Below, 9 crystals of space group P6_3mc are compared by their elastic constant C11, volume per atom and formation energy. Every entry is a calculated result, obtained with MACE-MPA-0+D3(BJ) in MACE.

| crystal | C11 (GPa) | volume per atom (Å³) | formation energy (eV/atom) |
|---|---|---|---|
| TiSiC2 | 292.11 | 11.5 | -0.07 |
| YAlCO | 296.24 | 13.3 | -1.77 |
| YGaCO | 256.35 | 13.4 | -1.44 |
| YScCO | 224.31 | 15.3 | -1.89 |
| NbInC2 | 183.85 | 15.4 | 0.59 |
| YInCO | 219.50 | 16.1 | -1.21 |
| MoTeSe | 129.89 | 22.4 | -0.47 |
| In2SeS | 76.57 | 28.8 | -0.55 |
| GaTe | 74.97 | 29.1 | -0.33 |

The elastic constant C11 ranges from 74.97 GPa for GaTe to 296.24 GPa for YAlCO. A higher elastic constant C11 usually goes together with a smaller volume per atom in this table. YAlCO and TiSiC2 run against this tendency. YAlCO has the higher elastic constant C11 (296.24 GPa against 292.11 GPa), yet its volume per atom is larger (13.3 Å³ against 11.5 Å³).